Listed below are 6 crystals with the cubic Laves structure together with their density of states near the Fermi level and volume per atom. All values were calculated with MS2 using VASP.

```
crystal  DOS within 0.2 eV of the Fermi level (states/eV per atom)  volume per atom (Å³)
CaIr2                                                        0.936                17.554
YIr2                                                         0.603                17.584
LaMg2                                                        0.884                27.700
SrIr2                                                        0.998                18.714
ZrZn2                                                        1.260                16.186
Ca2La                                                        2.557                43.504
```

Between volume per atom and density of states near the Fermi level, no clear connection can be made out for these crystals. The 3 crystals that contain iridium have a mean volume per atom of 17.951 Å³, the others one of 29.130 Å³.